**Crystals that contain gallium and their calculated elastic constant C13, Young's modulus and band gap**

The table below lists the elastic constant C13, Young's modulus and band gap of 15 crystals that contain gallium. All values were calculated with PBEsol in the unnamed code.

```
crystal      structure  C13 (GPa)  Young's modulus (GPa)  band gap (eV)
Nb2GaC        P6_3/mmc      143.8                 293.13            0.0
SrGa2Ir3        P6/mmm      130.4                 206.59            0.0
Ga6PN5            P3m1       87.2                 204.77            0.0
Lu3GaO6            R-3      128.5                 181.88            3.7
LuGaO3              R3       75.5                 175.87            3.1
Ti12GaIn2Sn      P-6m2       73.1                 124.78            0.0
Ga2CuPSe2        I-4m2       59.8                  93.24            0.2
BaGa3Pt           I4mm       61.5                  81.50            0.0
SrGa2Ge2O8         P-3       56.2                  79.93            3.0
AlGaBi2           P3m1       21.3                  55.16            0.0
GaInSe3       P6_3/mmc       35.5                  45.84            0.0
Ga2CdTe4           I-4       25.3                  43.88            1.1
ScGaAs2O8          P-4       13.7                  25.93            4.1
Rb4NbGaF12       P-3m1        6.8                  13.67            3.4
Rb4TaGaF12       P-3m1        6.9                  13.62            4.3
```

Of all crystals in the table, Nb2GaC has the highest elastic constant C13, at 143.8 GPa, and Rb4NbGaF12 the lowest, at 6.8 GPa. In most pairs of crystals, the one with the higher elastic constant C13 also has the higher Young's modulus. The elastic constant C13 of Lu3GaO6 is higher than that of Ga6PN5, 128.5 GPa compared with 87.2 GPa, and still its Young's modulus is lower: 181.88 GPa for Lu3GaO6, 204.77 GPa for Ga6PN5.